For 8 single layers, the electron affinity and band gap were calculated at the LDA level using CP2K 2026.2. The results are collected in the following table. Before the calculations, each structure was relaxed using PBE+D3(BJ).

| crystal | electron affinity (eV) | band gap (eV) |
|---|---|---|
| CuSiO3 | 6.395 | 0.79 |
| MgCdI4 | 4.347 | 2.23 |
| As2S3 | 3.469 | 2.04 |
| CaMg2I6 | 3.294 | 3.52 |
| NaGeI3 | 3.475 | 2.76 |
| MnBi2Te4 | 4.183 | 0.67 |
| Sb2Se3 | 4.564 | 0.74 |
| Ga3SeS2 | 4.152 | 1.97 |

Reading down the band gap column, the largest value is that of CaMg2I6, 3.52 eV, and the smallest value is that of MnBi2Te4, 0.67 eV. Crystals with a larger band gap tend to have a smaller electron affinity. An exception: CuSiO3 has a larger band gap than MnBi2Te4 (0.79 eV and 0.67 eV), but the electron affinity of CuSiO3, 6.395 eV, is larger than that of MnBi2Te4, 4.183 eV. Another counterexample follows from the values for MgCdI4 and Ga3SeS2. The band gap is 2.23 eV for MgCdI4 and 1.97 eV for Ga3SeS2, and the electron affinity is 4.347 eV for MgCdI4 and 4.152 eV for Ga3SeS2, so MgCdI4 has the larger band gap but its electron affinity is larger. For the 3 entries that contain iodine, the band gap averages 2.84 eV. For all other entries it averages 1.24 eV.